Maximum zone-centre phonon frequency without LO shift, elastic constant C33 and Young's modulus of crystals that contain carbon

This update covers 11 crystals that contain carbon, with the maximum zone-centre phonon frequency without LO shift, elastic constant C33 and Young's modulus of each calculated with PET-OMAD-S in UPET 0.3.1.

```
crystal            max. phonon at Γ, no LO shift (cm⁻¹)  C33 (GPa)  Young's modulus (GPa)
Zr2HfC3 (I4/mmm)                                  598.1        498                    360
ZrHf2BC2 (P3m1)                                   629.7        340                    330
ZrHf2C2N (P-3m1)                                  643.5        419                    398
NbGaGeC (R3m)                                     629.9        242                     46
Nb2SiC (P-6m2)                                    610.1        396                    257
V2WC3 (P-62c)                                     772.4        724                    495
Zr3CN (R3c)                                       574.9        332                    243
Ti3Nb2CN4 (R3m)                                   680.8        426                    384
NbSi3C4 (P3m1)                                    865.9        446                    174
Si7SnC8 (R3m)                                     895.7        495                    365
TiNb3Si2C6 (P3m1)                                 787.6        340                    176
```

As a rough rule here, the higher the Young's modulus, the higher the elastic constant C33. ZrHf2BC2 and NbSi3C4 go against this. The Young's modulus of ZrHf2BC2 is higher (330 GPa versus 174 GPa), but its elastic constant C33, 340 GPa, is lower than the 446 GPa of NbSi3C4. The elastic constant C33 is highest for V2WC3 and lowest for NbGaGeC, with values of 724 GPa and 242 GPa.